### Table of density of states near the Fermi level and maximum atomic spin moment for crystals that contain nickel

For 16 crystals that contain nickel we give the density of states near the Fermi level and maximum atomic spin moment. All values were computed with PBE using Quantum ESPRESSO 7.5.

| crystal | DOS within 0.2 eV of the Fermi level (states/eV per atom) | max. spin moment of an atom (μB) |
|---|---|---|
| MnCoNi3Pd3 (Pmm2) | 1.108 | 3.696 |
| MnNi2Ge2 (Cmcm) | 0.433 | 3.474 |
| MnAl4CoNi4 (P4mm) | 0.491 | 3.157 |
| MnCoNi6 (Pmm2) | 1.167 | 3.143 |
| Fe2Ni5Cu3 (P4/mmm) | 1.030 | 2.898 |
| FeCo2Ni4Pt (P4mm) | 0.977 | 2.824 |
| Fe4Ni3Pt (C2/m) | 0.638 | 2.782 |
| FeNi (I4_1/amd) | 0.998 | 2.713 |
| FeNi (P4mm) | 0.760 | 2.698 |
| Fe2Co2Ni3 (I4mm) | 0.990 | 2.616 |
| Mn6Ni2CN (P4/mmm) | 0.622 | 2.366 |
| CoNi6Pt (P4/mmm) | 1.473 | 1.916 |
| NiO (zinc blende) | 0.830 | 1.485 |
| La2VNiO6 (P4/mmm) | 0.358 | 0.907 |
| CaNiPI (R3m) | 0.820 | 0.201 |
| LiNiO2 (P4/mmm) | 0.715 | 0.094 |

Of all the entries, CoNi6Pt has the highest density of states near the Fermi level, at 1.473 states/eV per atom. The lowest is that of La2VNiO6, at 0.358 states/eV per atom. The density of states near the Fermi level does not follow the maximum atomic spin moment in any evident way in these data. Splitting the table, the 6 crystals that contain cobalt average 1.034 states/eV per atom in density of states near the Fermi level, while the others average 0.720 states/eV per atom.